The following table holds surface energy, density of states near the Fermi level and mean nearest-neighbour distance of 17 films with (0001) faces, as computed with PBEsol in VASP.

\begin{tabular}{lrrrrr}
\hline
crystal & crystal structure & film & surface energy (J/m²) & DOS within 0.2 eV of the Fermi level (states/eV per atom) & mean nearest-neighbour distance (Å) \\
\hline
Cd(0001) & hcp & 16.9 Å & 0.35 & 0.2 & 2.941 \\
Ag(0001) & R-3m & 7.1 Å & 0.96 & 0.3 & 2.850 \\
Au(0001) & P6\_3/mmc & 16.8 Å & 0.96 & 0.3 & 2.866 \\
Mg3Au(0001) & P6\_3/mmc & 17.0 Å & 0.98 & 0.3 & 2.739 \\
Cu(0001) & hcp & 10.3 Å & 1.63 & 0.4 & 2.517 \\
Mg3Sn(0001) & P6\_3/mmc & 12.9 Å & 0.56 & 0.4 & 3.095 \\
MgNi4S6(0001) & R-3 & 10.7 Å & 0.99 & 0.8 & 2.236 \\
Co(0001) & hcp & 7.9 Å & 2.51 & 0.8 & 2.384 \\
TiW2(0001) & CdI2 type & 16.5 Å & 3.98 & 1.0 & 2.638 \\
Ta2Co9Mo(0001) & R-3m & 18.4 Å & 3.12 & 1.2 & 2.449 \\
Nb2WMo2(0001) & R-3m & 4.6 Å & 3.40 & 1.2 & 2.490 \\
La(0001) & P6\_3/mmc & 20.5 Å & 0.76 & 1.4 & 3.544 \\
Zr2Ta3(0001) & R-3m & 14.6 Å & 2.01 & 1.5 & 2.762 \\
Ti(0001) & P6/mmm & 7.5 Å & 2.67 & 1.5 & 2.667 \\
Rh(0001) & hcp & 10.8 Å & 2.31 & 1.6 & 2.638 \\
Zr(0001) & hcp & 5.2 Å & 1.69 & 1.7 & 2.924 \\
Pd(0001) & hcp & 9.1 Å & 1.56 & 2.2 & 2.719 \\
\hline
\end{tabular}

The surface energy spans from 0.35 J/m² for Cd(0001) to 3.98 J/m² for TiW2(0001). The surface energy and the mean nearest-neighbour distance tend to move in opposite directions: a higher surface energy usually comes with a smaller mean nearest-neighbour distance. Compare Ti(0001) with MgNi4S6(0001): the surface energy of Ti(0001) is higher (2.67 J/m² against 0.99 J/m²), and still its mean nearest-neighbour distance is larger, at 2.667 Å against 2.236 Å.